The following 13 films that contain tin were calculated with LAK in VASP, and the table gives their electron affinity and band gap. The crystal structures had been relaxed with r2SCAN before these calculations.

```
crystal	crystal structure	film	electron affinity (eV)	band gap (eV)
HfSnO4(100)	Cmmm	10.2 Å	5.8	1.7
Ge2SnO6(001)	C2/c	7.9 Å	5.8	1.7
SnSiO4(010)	Cmmm	6.4 Å	5.4	2.5
HfSnS4(110)	Imma	10.3 Å	4.9	1.6
SnO2(001)	Fd-3m	6.7 Å	4.8	1.7
PtSnSe(001)	P2_13	9.5 Å	4.5	0.7
Ge2SnTe2Se(11-20)	P3m1	6.3 Å	4.1	0.8
GeSnTeSe(11-20)	R3m	4.2 Å	3.8	1.1
Sn2TeSe(11-20)	R-3m	4.3 Å	3.5	1.2
SnSe(001)	rock salt	9.0 Å	3.5	0.5
Si3Sn(100)	C2/m	13.2 Å, H-capped	3.5	1.4
Si2Ge3Sn(010)	Imm2	18.2 Å, H-capped	3.3	1.0
SnPbTe2(110)	P4/mmm	6.4 Å	3.2	0.9
```

A larger electron affinity mostly goes with a larger band gap in this set. A counterexample is PtSnSe(001) against Sn2TeSe(11-20): its electron affinity is larger (4.5 eV against 3.5 eV), but its band gap of 0.7 eV is smaller than the 1.2 eV of Sn2TeSe(11-20). Averaged over the 4 crystals that contain oxygen, the electron affinity is 5.5 eV, against 3.8 eV for the remaining crystals.